## Summary of linear thermal expansion coefficient at 300 K and entropy at 298 K for crystals that contain copper

The following table gives linear thermal expansion coefficient at 300 K and entropy at 298 K for 10 crystals that contain copper. These are calculated values, obtained with UPET at the PET-OMAD-S level. The mean atomic mass column comes from the formula alone and involves no calculation.

```
crystal	linear thermal expansion at 300 K (×10⁻⁶/K)	mean atomic mass (u)	entropy at 298 K (J/(K·mol of atoms))
In2CuAgTe4 (I-4)	5	114	45.82
Cu2As (P4/nmm)	18	67	38.56
ScGaCu2 (Heusler)	18	60	36.22
MgCuSn (half-Heusler)	17	69	34.88
Mg4Cu4SnSb3 (P-43m)	18	70	34.06
CuRu (P4/mmm)	8	82	33.98
Cu2HgSiS4 (I-42m)	7	61	32.02
Al3Cu (Cmmm)	23	36	30.35
Al2NiCu (Heusler)	17	44	29.07
TiAlCu (I4mm)	13	46	27.98
```

Of the crystals listed, In2CuAgTe4 has the highest entropy at 298 K (45.82 J/(K·mol of atoms)) and TiAlCu the lowest (27.98 J/(K·mol of atoms)). Crystals whose entropy at 298 K is higher mostly show a higher mean atomic mass as well. Compare Cu2As with CuRu: entropy at 298 K 38.56 J/(K·mol of atoms) against 33.98 J/(K·mol of atoms), mean atomic mass 67 u against 82 u. Here the higher entropy at 298 K comes with a lower mean atomic mass, contrary to the tendency. For the 3 entries that contain aluminium, the mean entropy at 298 K is 29.13 J/(K·mol of atoms). The remaining entries have a mean of 36.51 J/(K·mol of atoms).